# Data set of crystals of space group Pmmm with minimum optical phonon frequency and mean nearest-neighbour distance

Each row holds one of 9 crystals of space group Pmmm, together with its minimum optical phonon frequency and mean nearest-neighbour distance. The values come from PBEsol calculations run in VASP.

| crystal | min. optical phonon at Γ (cm⁻¹) | mean nearest-neighbour distance (Å) |
|---|---|---|
| ZnAgPt2 | 75.9 | 2.7077 |
| Si3SnO8 | 133.6 | 1.8055 |
| CdPb3Te3Se | -33.4 | 3.0593 |
| Mg3ZnO4 | 150.6 | 2.1041 |
| Zn2PdPt | 97.2 | 2.6407 |
| YScIn2N4 | 99.3 | 2.2993 |
| FeCoNiPd | 145.0 | 2.5246 |
| TiAlCoPt | 73.8 | 2.5943 |
| Mg2ZnO3 | 122.5 | 2.1084 |

At the top end of the mean nearest-neighbour distance range stands CdPb3Te3Se with 3.0593 Å. The bottom end is Si3SnO8 with 1.8055 Å. Across the table, a smaller mean nearest-neighbour distance is mostly found in crystals whose minimum optical phonon frequency is higher. Against this tendency, FeCoNiPd has a higher minimum optical phonon frequency than Mg2ZnO3 (145.0 cm⁻¹ against 122.5 cm⁻¹) but a larger mean nearest-neighbour distance (2.5246 Å against 2.1084 Å). In the phonon table, negative frequencies stand for imaginary ones. An imaginary frequency means the structure is not stable in this form.